### Crystals that contain scandium: density, formation energy and volume per atom

This table holds calculated density, formation energy and volume per atom for 18 crystals that contain scandium. The method is MACE-MPA-0+D3(BJ), the program MACE. Mean atomic masses are taken from the formulas, not from the calculations.

| crystal | structure | density (g/cm³) | mean atomic mass (u) | formation energy (eV/atom) | volume per atom (Å³) |
|---|---|---|---|---|---|
| YScGaN3 | Imm2 | 5.77 | 40.9 | -1.274 | 11.8 |
| YSc4In2N7 | Cm | 5.86 | 42.6 | -1.414 | 12.1 |
| ScAlN2 | P-4m2 | 3.39 | 25.0 | -1.532 | 12.2 |
| Y2Sc3InN6 | Cm | 5.66 | 42.6 | -1.631 | 12.5 |
| Sc3Al2N5 | Immm | 4.24 | 25.9 | -1.712 | 10.1 |
| ScPb2BiO6 | Imm2 | 8.58 | 76.4 | -1.836 | 14.8 |
| ScInCu2O4 | P2/m | 5.42 | 43.9 | -1.865 | 13.4 |
| ScInO3 | I4/mcm | 5.34 | 41.6 | -2.175 | 12.9 |
| ScGaO3 | P3m1 | 4.54 | 32.5 | -2.810 | 11.9 |
| ScGaO3 | R32 | 5.01 | 32.5 | -2.880 | 10.8 |
| Sc2CdO4 | spinel | 4.85 | 38.0 | -3.038 | 13.0 |
| BaScAlB2O7 | R3 | 2.91 | 28.6 | -3.063 | 16.3 |
| BaSc2HfO6 | P4/mmm | 6.40 | 50.2 | -3.103 | 13.0 |
| RbScHf2O6 | Amm2 | 6.93 | 58.3 | -3.319 | 14.0 |
| ScTiO3 | Pmn2_1 | 4.80 | 28.2 | -3.329 | 9.7 |
| LaScO3 | C2/m | 5.31 | 46.4 | -3.645 | 14.5 |
| LaSc3O6 | Imm2 | 4.90 | 37.0 | -3.681 | 12.5 |
| YSc3O6 | R3 | 4.30 | 32.0 | -3.745 | 12.4 |

The mean atomic mass mostly rises with the density: a higher density tends to mean a higher mean atomic mass. Against this tendency, YScGaN3 has a higher density than LaScO3 (5.77 g/cm³ against 5.31 g/cm³) and yet a lower mean atomic mass (40.9 u against 46.4 u). With more room per atom (14.5 Å³ against 11.8 Å³), LaScO3 ends up less dense than YScGaN3, even though its atoms are heavier. The density is highest for ScPb2BiO6 and lowest for BaScAlB2O7, at 8.58 g/cm³ and 2.91 g/cm³.